Crystals of space group I4/mcm, calculated formation energy, density and lattice parameter a

Set: 9 crystals of space group I4/mcm. Quantities: formation energy, density and lattice parameter a. Source: r2SCAN+SOC calculations in the unnamed plane-wave code. The mean atomic mass was not computed in these runs. It is set by the composition.

```
crystal  formation energy (eV/atom)  density (g/cm³)   a (Å)  mean atomic mass (u)
KN3                          1.2359              1.2  6.9933                 20.28
CsN3                         1.0329              2.0  7.9362                 43.73
Al5Pd                       -0.3099              4.0  6.3610                 40.22
Al5Rh                       -0.4645              4.0  6.3869                 39.64
Al5Pt                       -0.4507              5.4  6.3647                 55.00
AlPd3                       -0.6428              9.9  5.3673                 86.56
TaSn2                        0.0407             10.4  6.9376                139.46
Pd3Ge                       -0.4220             10.9  5.4433                 97.97
Pt3Ge                       -0.2689             17.9  5.5312                164.47
```

Of all entries, KN3 shows the highest formation energy, 1.2359 eV/atom. At the other end is AlPd3, with -0.6428 eV/atom. A larger lattice parameter a usually goes with a higher formation energy in this table. Not all pairs follow the trend. Al5Rh has a larger lattice parameter a than Pt3Ge (6.3869 Å vs. 5.5312 Å). Its formation energy is lower, though: -0.4645 eV/atom vs. -0.2689 eV/atom. Lattice parameter a: 6.9933 Å for KN3, 6.9376 Å for TaSn2. Formation energy: 1.2359 eV/atom and 0.0407 eV/atom. Close in the first, clearly apart in the second. Group 1: the 4 crystals that contain aluminium, mean formation energy -0.4670 eV/atom. Group 2: all others, mean formation energy 0.3237 eV/atom.